For 14 crystals that contain nickel, the table gives the elastic constant C33 and formation energy. These values come from calculations with PET-OMat-S, carried out in UPET 0.3.1.

```
crystal        structure  C33 (GPa)  formation energy (eV/atom)
Ni2AgAuPd2Sn2       P3m1     158.28                       -0.04
InNiAgPd            P3m1     192.73                        0.03
In3Ni6CuAg2        P-6m2     194.11                        0.08
AlFeCoNi            P4mm     194.55                       -0.31
NbAlNiCu            P4mm     199.86                       -0.28
MnCoNi3Pd3          P4mm     201.66                       -0.04
Ni2IrRuSi8        P4/mmm     209.00                       -0.39
MnFeCo2Ni2Pt2     P4/mmm     217.59                       -0.12
Ni3Ag4Ir             R3m     218.10                        0.25
NiCuAg              P3m1     225.73                        0.17
Al3CoNiRh           P4mm     232.49                       -0.76
TaCoNiSi2          I-4m2     318.95                       -0.49
FeNi9              P-6m2     334.21                        0.01
FeCo3Ni              R3m     346.61                        0.02
```

The elastic constant C33 spans from 158.28 GPa for Ni2AgAuPd2Sn2 up to 346.61 GPa for FeCo3Ni. Knowing the elastic constant C33 of a crystal in this table tells us little about its formation energy. Among the crystals, 3 contain palladium. Their mean elastic constant C33 is 184.22 GPa, whereas that of the others is 244.65 GPa.